For this exercise I calculated the Poisson's ratio and band gap of 6 crystals that contain gallium with r2SCAN, running VASP 6.6.1, and collected the results in the table below. Only the mean atomic mass is not a calculated result here. The formula determines it.

| crystal | structure | mean atomic mass (u) | Poisson's ratio | band gap (eV) |
|---|---|---|---|---|
| Al4GaIr5 | P4/mmm | 113.9 | 0.3154 | 0.00 |
| GaIn3N4 | Pm-3m | 58.8 | 0.2581 | 0.00 |
| AlGaIn2P4 | Pm | 56.3 | 0.2684 | 1.56 |
| AlGaCo2 | Heusler | 53.6 | 0.2720 | 0.00 |
| MgGaNi2 | Heusler | 52.9 | 0.3515 | 0.00 |
| Sc3GaO | Pm-3m | 44.1 | 0.2364 | 0.00 |

Of all entries, MgGaNi2 has the highest Poisson's ratio, at 0.3515, and Sc3GaO the lowest, at 0.2364. Poisson's ratio does not follow mean atomic mass here in any way I can make out. I find AlGaCo2 and MgGaNi2 nearly matched in mean atomic mass (53.6 u, 52.9 u), while their Poisson's ratio values (0.2720, 0.3515) are clearly different.